A computational survey of distance to the site's neighbours and change in volume per atom in point defects in crystals that contain oxygen

I calculated the distance to the site's neighbours and change in volume per atom of 6 point defects in crystals that contain oxygen with SCAN+rVV10 in VASP and list the results in the table below.

```
crystal  crystal structure                      defect  mean distance to neighbours (Å)  change in volume (%)
WO3                 P6/mmm                    16.7% Ag                            1.982                  0.75
Pb3O4                 Pbam  Al-doped, cell of 28 atoms                            1.987                 -4.91
MgMoO4                P2/c  In-doped, cell of 24 atoms                            2.147                  2.85
SrBi2O4               C2/m  Cd-doped, cell of 28 atoms                            2.208                 -1.70
SnO2              P4_2/mnm  Si-doped, cell of 24 atoms                            2.213                  5.88
AlAgO2            P6_3/mmc                       25% S                            2.298                 15.80
```

A larger change in volume per atom mostly goes along with a larger distance to the site's neighbours in this set. An exception is found for WO3 with 16.7% Ag and Al-doped Pb3O4: the change in volume per atom of WO3 with 16.7% Ag is larger (0.75 % against -4.91 %), yet its distance to the site's neighbours is smaller (1.982 Å against 1.987 Å). In terms of distance to the site's neighbours, AlAgO2 with 25% S (2.298 Å) and WO3 with 16.7% Ag (1.982 Å) mark the two ends of the set.